Calculated values of density of states near the Fermi level, mean nearest-neighbour distance and surface energy are given below for 15 films that contain niobium. All calculations were performed with PBEsol in Quantum ESPRESSO 7.5.

\begin{tabular}{lrrrrr}
\hline
crystal & crystal structure & film & DOS within 0.2 eV of the Fermi level (states/eV per atom) & mean nearest-neighbour distance (Å) & surface energy (J/m²) \\
\hline
TiNbO4(100) & I-4m2 & 7.8 Å & 0.18 & 1.8772 & 0.66 \\
NbPS(001) & Immm & 11.9 Å & 0.32 & 2.4356 & 1.40 \\
Ta2NbC3(110) & I4/mmm & 8.9 Å & 0.36 & 2.1235 & 1.81 \\
NbVO4(100) & Imm2 & 5.9 Å & 0.37 & 1.8300 & 0.50 \\
NbSiC2(11-20) & P6\_3mc & 8.0 Å & 0.40 & 1.9024 & 1.92 \\
TiNbCN(110) & P4/mmm & 4.3 Å & 0.41 & 2.0751 & 1.68 \\
Nb2CrCN2(001) & Immm & 18.4 Å & 0.48 & 2.0895 & 2.02 \\
NbMoAs2(10-10) & P-3m1 & 14.4 Å & 0.53 & 2.5159 & 1.57 \\
Nb6C5N(10-10) & P-31m & 13.8 Å & 0.54 & 2.1663 & 3.71 \\
NbSi2(001) & I4/mmm & 4.1 Å & 0.77 & 2.4857 & 2.13 \\
NbIrSi(010) & Pnma & 7.6 Å & 0.79 & 2.4545 & 3.15 \\
NbRuO4(100) & Cmmm & 6.5 Å & 0.82 & 1.9136 & 1.08 \\
Nb2WMo(010) & Cmmm & 6.8 Å & 1.07 & 2.7177 & 2.94 \\
TaNbW2Mo2(010) & Amm2 & 4.5 Å & 1.18 & 2.5992 & 3.05 \\
NbW(100) & Cmmm & 9.6 Å & 1.25 & 2.6932 & 3.68 \\
\hline
\end{tabular}

At the top of the range in surface energy stands Nb6C5N(10-10) with 3.71 J/m². At the bottom stands NbVO4(100) with 0.50 J/m². Where the surface energy is higher, the density of states near the Fermi level is usually higher too. An exception is seen for NbSiC2(11-20) and NbRuO4(100): NbSiC2(11-20) has the higher surface energy of the two (1.92 J/m² against 1.08 J/m²), yet its density of states near the Fermi level is lower (0.40 states/eV per atom against 0.82 states/eV per atom). Although the surface energy is almost equal for Nb6C5N(10-10) (3.71 J/m²) and NbW(100) (3.68 J/m²), the density of states near the Fermi level differs clearly, at 0.54 states/eV per atom against 1.25 states/eV per atom.